Maximum shift of a host atom and maximum gap near the Fermi level across a set of point defects in crystals that contain tungsten

The table covers 12 point defects in crystals that contain tungsten. For each one it lists the maximum shift of a host atom and maximum gap near the Fermi level, as calculated in VASP 6.6.1 with PBE+D3(BJ).

```
crystal,crystal structure,defect,max. shift of a host atom (Å),max. gap near the Fermi level (eV)
WMo3Se4S4,Pm,"Mo vacancy (site 3 of 3), cell of 23 atoms",0.51,0.21
WSeS,Cm,"S-on-Se antisite (site 1 of 4), cell of 24 atoms",0.02,0.87
W2MoSe2S4,P3m1,"Mo-on-W antisite (site 1 of 2), cell of 36 atoms",0.01,0.69
WTeSe,P-6m2,"Se-on-Te antisite, cell of 24 atoms",0.04,0.77
W2MoTeS5,Cm,"S vacancy (site 1 of 5), cell of 26 atoms",0.08,0.31
W4TeS7,P3m1,"S vacancy (site 3 of 7), cell of 35 atoms",0.02,0.33
W4Se7S,P3m1,"Se vacancy (site 3 of 7), cell of 35 atoms",0.09,0.57
W3MoSe4S4,P3m1,"S-on-Se antisite (site 3 of 4), cell of 36 atoms",0.03,0.74
WMo3S8,Pmm2,"S-on-Mo antisite (site 2 of 3), cell of 24 atoms",0.05,0.25
W2SeS3,Pmn2_1,"S-on-Se antisite, cell of 24 atoms",0.02,0.91
W3MoS8,Imm2,"S-on-W antisite (site 2 of 2), cell of 24 atoms",0.06,0.34
W2TeSe3,P3m1,"Se-on-W antisite (next to 6 Se), cell of 24 atoms",0.17,0.30
```

In most cases, going to a crystal with a larger maximum gap near the Fermi level brings a smaller maximum shift of a host atom. The tendency does not hold everywhere. Take the Se-on-Te antisite in WTeSe and the S vacancy in W4TeS7: the Se-on-Te antisite in WTeSe has the larger maximum gap near the Fermi level, 0.77 eV against 0.33 eV, but its maximum shift of a host atom of 0.04 Å is larger than the 0.02 Å of the S vacancy in W4TeS7. If we sort the table by maximum shift of a host atom, the Mo vacancy in WMo3Se4S4 comes out on top with 0.51 Å and the Mo-on-W antisite in W2MoSe2S4 at the bottom with 0.01 Å.